## Zinc vacancies in crystals that contain oxygen: outward shift of the neighbours and maximum shift of a host atom

This table gathers calculated outward shift of the neighbours and maximum shift of a host atom for 19 zinc vacancies in crystals that contain oxygen. The calculations were done in SevenNet 0.13.0 with SevenNet-0.

| crystal | crystal structure | defect | mean outward shift of neighbours (Å) | max. shift of a host atom (Å) |
|---|---|---|---|---|
| MgZnSiO4 | Imma | Zn vacancy, cell of 27 atoms | 0.08 | 0.108 |
| ZnGa2O4 | spinel | Zn vacancy, cell of 27 atoms | 0.09 | 0.092 |
| ZnCdSn2O6 | R3 | Zn vacancy, cell of 39 atoms | 0.13 | 0.171 |
| ZnCdO2 | Cm | Zn vacancy, +3% biaxial strain in the (10-10) plane, cell of 35 atoms | 0.48 | 0.554 |
| MgZn5O6 | R3 | Zn vacancy (site 3 of 3), cell of 23 atoms | 0.29 | 0.301 |
| MgZn3Cd2O6 | C222 | Zn vacancy (site 2 of 2), cell of 23 atoms | 0.28 | 0.331 |
| Zn3CdO4 | P3m1 | Zn vacancy (site 1 of 3), cell of 31 atoms | 0.26 | 0.399 |
| Zn6CdO7 | C2/m | Zn vacancy (site 2 of 3), cell of 41 atoms | 0.17 | 0.289 |
| Mg3ZnO4 | R-3m | Zn vacancy, cell of 31 atoms | 0.08 | 0.095 |
| ZnIn2O4 | spinel | Zn vacancy, cell of 27 atoms | 0.14 | 0.147 |
| MgZn4CdO6 | P3m1 | Zn vacancy (site 3 of 4), cell of 35 atoms | 0.45 | 0.464 |
| MgZn2O3 | P3m1 | Zn vacancy (site 2 of 4), cell of 35 atoms | 0.42 | 0.437 |
| Mg4ZnO5 | R-3m | Zn vacancy, cell of 39 atoms | 0.08 | 0.095 |
| MgZnGe2O6 | R3 | Zn vacancy, cell of 39 atoms | 0.09 | 0.170 |
| ZnO | rock salt | Zn vacancy, cell of 53 atoms | 0.13 | 0.131 |
| Zn3CdSn2O8 | Pm | Zn vacancy (site 1 of 3), cell of 27 atoms | 0.10 | 1.792 |
| Mg2Zn3O5 | R3m | Zn vacancy (site 2 of 3), cell of 29 atoms | 0.29 | 0.327 |
| Zn4SO3 | P-43m | Zn vacancy, cell of 31 atoms | 0.15 | 0.464 |
| MgZnO2 | P3m1 | Zn vacancy (site 2 of 3), cell of 35 atoms | 0.30 | 0.329 |

Of the crystals in the table, the Zn vacancy in Zn3CdSn2O8 has the largest maximum shift of a host atom, at 1.792 Å, and the Zn vacancy in ZnGa2O4 has the smallest maximum shift of a host atom, at 0.092 Å. Crystals with a larger maximum shift of a host atom mostly have a larger outward shift of the neighbours as well. The Zn vacancy in Zn3CdSn2O8 and the Zn vacancy in MgZn5O6 go against this. Although the Zn vacancy in Zn3CdSn2O8 has the larger maximum shift of a host atom of the two, 1.792 Å against 0.301 Å, its outward shift of the neighbours is smaller, 0.10 Å against 0.29 Å.